Below, the mean nearest-neighbour distance and density are listed for 10 crystals that contain cobalt. These values were obtained from calculations with EAM in LAMMPS. Unlike the other columns, the mean atomic mass follows from the formula and not from the calculations.

| crystal | mean nearest-neighbour distance (Å) | density (g/cm³) | mean atomic mass (u) |
|---|---|---|---|
| CoCuPt (Imm2) | 2.54 | 14.477 | 105.9 |
| Fe2Co5 (C2/m) | 2.51 | 8.586 | 58.1 |
| CoCu3 (Fm-3m) | 2.51 | 8.486 | 62.4 |
| FeCo2 (P-6m2) | 2.51 | 8.577 | 57.9 |
| FeCo2Pd (I4/mmm) | 2.59 | 9.423 | 70.0 |
| Al2CoNi (P4/mmm) | 2.46 | 6.183 | 42.9 |
| TiTaCo2 (P4/mmm) | 2.65 | 10.258 | 86.7 |
| ZrCo6Mo (Pmm2) | 2.52 | 8.937 | 67.6 |
| Fe2CoCu (Pmmm) | 2.51 | 8.304 | 58.5 |
| CoNi6Pd (R-3m) | 2.43 | 9.156 | 64.7 |

The mean nearest-neighbour distance and the mean atomic mass broadly rise together: the crystals with a larger mean nearest-neighbour distance mostly have a higher mean atomic mass. An exception is seen with FeCo2 and CoNi6Pd: FeCo2 has the larger mean nearest-neighbour distance (2.51 Å against 2.43 Å), yet its mean atomic mass (57.9 u) is lower than that of CoNi6Pd (64.7 u). The mean nearest-neighbour distance ranges from 2.43 Å for CoNi6Pd to 2.65 Å for TiTaCo2.